### Calculated change in volume per atom and distance to the site's neighbours of point defects in crystals that contain platinum

Table below has 13 point defects in crystals that contain platinum. Columns: change in volume per atom and distance to the site's neighbours. All values calculated with MACE-MPA-0 in MACE.

| crystal | crystal structure | defect | change in volume (%) | mean distance to neighbours (Å) |
|---|---|---|---|---|
| Pt | fcc | Ag-doped, cell of 27 atoms | 0.11 | 2.811 |
| InCuAgPt | Pmmm | 25% Zn | 0.71 | 2.866 |
| HgPt2Se3 | P-3m1 | 12.5% Au | −0.38 | 2.693 |
| AuPt3 | Cmmm | Ga-doped, cell of 32 atoms | −0.74 | 2.782 |
| AuPt7 | Fm-3m | 14.3% Pd | −0.43 | 2.818 |
| Nb3Pt | Pm-3n | 25% Fe | −0.84 | 2.869 |
| MnCoNi3Pt3 | P4mm | 8.33% Fe | −0.87 | 2.622 |
| Ni2PtIrSi4 | Pm | 25% Ge | 2.87 | 2.467 |
| NiPd2Pt5Si8 | Pm | 6.25% Ga | 0.42 | 2.625 |
| CoPt | R-3m | 12.5% Zn | 0.95 | 2.705 |
| Al2Cu4Pt | R3m | 6.25% Cd | 2.42 | 2.757 |
| PtSi | Pnma | 6.25% Pb | 2.90 | 2.813 |
| PdPtSi2 | P2_1/m | 6.25% Ge | 0.71 | 2.658 |

For change in volume per atom, PtSi with 6.25% Pb is at the top with 2.90 % and MnCoNi3Pt3 with 8.33% Fe at the bottom with −0.87 %. Change in volume per atom shows no clear dependence on distance to the site's neighbours in these rows.

Distance to the site's neighbours is almost equal for AuPt7 with 14.3% Pd and PtSi with 6.25% Pb, at 2.818 Å and 2.813 Å. But change in volume per atom is −0.43 % for AuPt7 with 14.3% Pd and 2.90 % for PtSi with 6.25% Pb. Average change in volume per atom: 1.73 % over the 4 crystals that contain silicon, 0.10 % over all others.